## Band gap, ionisation energy and surface energy in films that contain phosphorus

Below you find the band gap, ionisation energy and surface energy of 9 films that contain phosphorus. None of these values were measured. They were calculated with PBE in Quantum ESPRESSO.

| crystal | crystal structure | film | band gap (eV) | ionisation energy (eV) | surface energy (J/m²) |
|---|---|---|---|---|---|
| Ba3ZnP2S(110) | P4/mmm | 16.5 Å | 0.435 | 3.4 | 0.3 |
| Ga2SbAsP2(100) | Imm2 | 3.9 Å | 0.166 | 5.1 | 0.5 |
| AlGa2As2P(11-20) | P3m1 | 4.0 Å | 1.823 | 5.5 | 0.5 |
| AlPO4(100) | I-4 | 5.1 Å | 5.646 | 8.4 | 0.5 |
| Ga4InP5(100) | Imm2 | 7.9 Å | 1.330 | 5.4 | 0.7 |
| Ga5As2P3(100) | I-4m2 | 5.9 Å | 0.362 | 5.2 | 0.7 |
| GaAlP2(11-20) | P3m1 | 9.7 Å | 1.689 | 5.6 | 0.7 |
| CaCuP(11-20) | P6_3/mmc | 4.0 Å | 0.934 | 3.8 | 1.0 |
| AlGa4P5(100) | I-4 | 13.1 Å | 1.234 | 4.7 | 1.1 |

Let us start with the band gap. AlPO4(100) has the largest band gap in the table, at 5.646 eV. Ga2SbAsP2(100) has the smallest, at 0.166 eV. Now compare the band gap with the ionisation energy. Crystals with a larger band gap mostly have a higher ionisation energy as well. This is a tendency, not a strict rule. Here is one exception. The band gap of Ba3ZnP2S(110) is 0.435 eV, and that of Ga2SbAsP2(100) is 0.166 eV. So Ba3ZnP2S(110) has the larger band gap. But the ionisation energy of Ba3ZnP2S(110) is lower: 3.4 eV, compared with 5.1 eV for Ga2SbAsP2(100). Likewise, CaCuP(11-20) and Ga5As2P3(100) do not fit the tendency. The band gap of CaCuP(11-20), 0.934 eV, is larger than the 0.362 eV of Ga5As2P3(100). Even so, CaCuP(11-20) has the lower ionisation energy. Its value is 3.8 eV, while Ga5As2P3(100) has 5.2 eV.